**Results for crystals that contain oxygen: minimum direct gaps**

The table lists minimum direct gaps for 10 crystals that contain oxygen, calculated with LDA in Quantum ESPRESSO 7.5. The crystal structures come from an earlier relaxation with PBEsol. The atomic mass column needs no calculation. Each value derives from the formula.

```
crystal	structure	mean atomic mass (u)	minimum direct gap (eV)
ZrHf2TiO8	C2/m	52.0	1.918
YAuO2	P6_3/mmc	79.5	2.584
Zn2Al3InO8	R-3m	32.5	2.905
CaLa2TiO6	P2_1/c	46.2	3.296
WO3	P-42_1m	58.0	1.231
NaLiHfMoO6	R3	40.0	2.273
HfO2	P4_2/nmc	70.2	4.635
ZrHf2TiO8	Pmm2	52.0	2.291
NaLiTiMoO6	R3	27.0	2.394
RbHf2InO6	P4/mmm	65.3	1.554
```

The table shows no consistent connection between minimum direct gap and mean atomic mass. The minimum direct gap is largest for HfO2, at 4.635 eV, and smallest for WO3, at 1.231 eV.